**Crystals that contain hafnium: calculated elastic constant C11 and elastic constant C13**

We used CP2K with rev-vdW-DF2 to calculate the elastic constant C11 and elastic constant C13 of 17 crystals that contain hafnium, and the table summarizes what came out.

```
crystal           C11 (GPa)  C13 (GPa)
HfNbCN (P4/mmm)      551.34      120.8
HfTaC2 (P4/mmm)      574.28      119.2
HfTiN2 (P4/mmm)      504.78      112.0
SrHfN2 (R-3m)        325.76       68.2
CaHfAs2 (R-3m)       141.50       48.6
HfTaGe2 (P4/mmm)     210.06       37.0
HfO2 (CdI2 type)     381.14       14.0
HfSnS4 (P-3m1)       135.96       13.4
Hf3TiTe8 (R-3m)       77.93       12.1
HfMoS4 (P-6m2)       180.02       12.1
HfSeS (R3m)          145.20       11.9
HfSnSe4 (P-3m1)      109.81       11.7
HfSnS4 (P3m1)        130.43       11.6
HfTeSe (P3m1)         98.31       11.5
ZrHfSe2S2 (P3m1)     133.27       10.8
HfTaSe4 (P-6m2)      134.78       10.3
HfSeS (P-3m1)        132.97        9.5
```

The elastic constant C11 tends to follow the elastic constant C13, being higher for most crystals whose elastic constant C13 is higher. Hf3TiTe8 and HfTaSe4 run against this tendency. Although the elastic constant C13 of Hf3TiTe8 is higher, 12.1 GPa as against 10.3 GPa, its elastic constant C11 (77.93 GPa) is lower than that of HfTaSe4 (134.78 GPa).

HfSnSe4 likewise breaks the pattern when set beside ZrHfSe2S2. With 11.7 GPa, its elastic constant C13 is higher than the 10.8 GPa of ZrHfSe2S2, but its elastic constant C11 (109.81 GPa) is lower than that of ZrHfSe2S2 (133.27 GPa). Across the table, the elastic constant C11 ranges from 77.93 GPa for Hf3TiTe8 to 574.28 GPa for HfTaC2.